## Calculated outward shift of the neighbours, maximum shift of a host atom and defect formation energy for point defects in crystals that contain gallium

VASP 6.6.1 calculations at the PBE level provide the outward shift of the neighbours, maximum shift of a host atom and defect formation energy listed here for 11 point defects in crystals that contain gallium.

| crystal | crystal structure | defect | mean outward shift of neighbours (Å) | max. shift of a host atom (Å) | defect formation energy (eV) |
|---|---|---|---|---|---|
| AlGaIn2Sb4 | P3m1 | In vacancy (site 2 of 2), cell of 31 atoms | −0.40 | 0.4 | 2.024 |
| GaInAs2 | P3m1 | As-on-Ga antisite, cell of 36 atoms | 0.10 | 0.1 | 1.545 |
| Al3Ga3As5N | Pmm2 | Al vacancy (site 3 of 3), cell of 23 atoms | −0.15 | 0.2 | 3.474 |
| GaInSbP | P3m1 | Sb-on-P antisite, −2.4% biaxial strain in the (0001) plane, cell of 36 atoms | 0.20 | 0.2 | 0.691 |
| Ga4InSb5 | R3m | Ga-on-Sb antisite (site 3 of 5), cell of 30 atoms | −0.16 | 0.2 | 0.980 |
| Al4GaP5 | R3m | P-on-Al antisite (site 2 of 4), cell of 30 atoms | 0.04 | 0.1 | 3.052 |
| GaIn4Sb5 | I-4 | In-on-Sb antisite (next to 4 In), cell of 30 atoms | −0.02 | 0.1 | 1.411 |
| GaAlP2 | R3m | Ga vacancy, cell of 27 atoms | −0.07 | 0.1 | 4.575 |
| Ga4P3N | P-43m | P-on-Ga antisite, cell of 32 atoms | 0.46 | 0.5 | 1.235 |
| GaAlN2 | R-3m | Ga vacancy, cell of 27 atoms | 0.12 | 0.1 | 4.197 |
| Mg2GaIr4Sb | R-3m | Ir vacancy (8-fold site), cell of 31 atoms | −0.13 | 0.3 | −0.048 |

Across the table, knowing the maximum shift of a host atom of a crystal says little about its outward shift of the neighbours. Outward shift of the neighbours averages 0.16 Å among the 4 crystals that contain phosphorus and −0.09 Å among the others.

Defect energies refer to neutral defects and to atoms exchanged with the pure elements.